This entry recorded the formation energy and density of states near the Fermi level of 9 crystals that contain niobium. All values were calculated at the PBEsol level with CP2K 2026.2.

```
crystal	structure	formation energy (eV/atom)	DOS within 0.2 eV of the Fermi level (states/eV per atom)
ZrNbN2	P4/mmm	-1.60	0.4
HfNbPb2O6	I4mm	-2.35	0.4
TaNbCo5Ru	Pmm2	-0.17	1.0
ScNbO2	R-3m	-2.35	0.4
TaNb2PdSi4	Pm	-0.44	0.4
ZrTiNbN3	P3m1	-1.75	0.4
TaNbS5	Pm	-0.71	0.6
Zr2TaNbN4	P-6m2	-1.69	0.4
NbCu2	Immm	0.10	0.5
```

Crystals with a higher formation energy tended to have a higher density of states near the Fermi level as well. The tendency did not hold for TaNb2PdSi4 and TaNbS5. With a higher formation energy (-0.44 eV/atom against -0.71 eV/atom), TaNb2PdSi4 nevertheless had the lower density of states near the Fermi level of the two (0.4 states/eV per atom against 0.6 states/eV per atom). The 4 crystals that contain tantalum had a mean formation energy of -0.75 eV/atom, the others a mean of -1.59 eV/atom.